Point defects in crystals that contain chromium and their density of states near the Fermi level and maximum atomic spin moment

For 9 point defects in crystals that contain chromium, we calculated the density of states near the Fermi level and maximum atomic spin moment with PBE, running VASP. Here is what came out. All geometries come from an earlier relaxation with PBEsol.

| crystal | crystal structure | defect | DOS within 0.4 eV of the Fermi level (states/eV per atom) | max. spin moment of an atom (μB) |
|---|---|---|---|---|
| Cr2GaAuO4 | C2/m | 25% Rh, −1% biaxial strain in the (001) plane | 0.19 | 2.75 |
| Cr5P4I4 | P3m1 | I-on-Cr antisite (site 3 of 3), cell of 26 atoms | 0.35 | 3.19 |
| Ti2CrN3 | Immm | 25% Bi | 0.40 | 2.47 |
| NbCrMo2N4 | P-6m2 | Fe-doped, cell of 32 atoms | 0.40 | 2.96 |
| NbCrWN3 | P3m1 | 25% Sb | 0.48 | 1.93 |
| CrFeB4 | P-6m2 | B vacancy (site 1 of 2), cell of 23 atoms | 0.51 | 0.82 |
| CrW4N5 | Amm2 | 20% O | 0.51 | 2.61 |
| CrMo3N4 | P-6m2 | Mn-doped, cell of 32 atoms | 0.53 | 2.47 |
| CrB2 | P6/mmm | B vacancy, cell of 23 atoms | 0.59 | 0.95 |

At the top end of the density of states near the Fermi level column is the B vacancy in CrB2 (0.59 states/eV per atom), and at the bottom end is Cr2GaAuO4 with 25% Rh (0.19 states/eV per atom). On the whole, the density of states near the Fermi level goes down as the maximum atomic spin moment goes up, although some crystals may not fit the trend. Compare CrW4N5 with 20% O with Ti2CrN3 with 25% Bi. The maximum atomic spin moment is larger for CrW4N5 with 20% O (2.61 μB against 2.47 μB), but the density of states near the Fermi level of CrW4N5 with 20% O is higher (0.51 states/eV per atom against 0.40 states/eV per atom).